### Calculated mean nearest-neighbour distance, minimum direct gap, maximum zone-centre phonon frequency without LO shift and effective hole mass of crystals of three elements

Here we compare 13 crystals of three elements by their mean nearest-neighbour distance, minimum direct gap, maximum zone-centre phonon frequency without LO shift and effective hole mass. The values are not measured but calculated, with PBEsol in VASP 6.6.1.

```
crystal,structure,mean nearest-neighbour distance (Å),minimum direct gap (eV),"max. phonon at Γ, no LO shift (cm⁻¹)",hole mass (mₑ)
SnCN2,R-3m,1.5663,1.415,1897,0.3
Y2Si2O7,C2/m,1.7462,4.824,1067,2.5
MgWO4,Cmcm,1.8285,4.652,975,1.4
SrAsH,R3m,1.9542,1.494,1869,0.2
Ca2ZrO4,I4/mmm,2.0832,3.329,644,1.4
Al2TeC,I-42d,2.1692,0.607,722,0.4
CsBe4P3,P4/mmm,2.3487,0.751,610,0.3
LiInS2,I-42d,2.4289,2.182,384,0.6
Al2HgTe4,I-4,2.6631,1.162,327,0.2
Cd3TeSe2,I-4m2,2.6748,0.392,179,0.1
NaSrP,P4/nmm,2.7947,0.297,275,0.2
SrCa2Se3,P-3m1,2.9750,2.731,250,0.4
TlPbI3,cubic perovskite,3.3398,1.078,101,0.1
```

Of all the crystals listed, SnCN2 has the highest maximum zone-centre phonon frequency without LO shift (1897 cm⁻¹) and TlPbI3 the lowest (101 cm⁻¹). As a rule, though not always, the crystals whose mean nearest-neighbour distance is larger are those whose maximum zone-centre phonon frequency without LO shift is lower. Not every pair fits, however. For SrAsH and Y2Si2O7 the mean nearest-neighbour distance is 1.9542 Å and 1.7462 Å, and the maximum zone-centre phonon frequency without LO shift is 1869 cm⁻¹ and 1067 cm⁻¹, so the larger mean nearest-neighbour distance here goes with the higher maximum zone-centre phonon frequency without LO shift.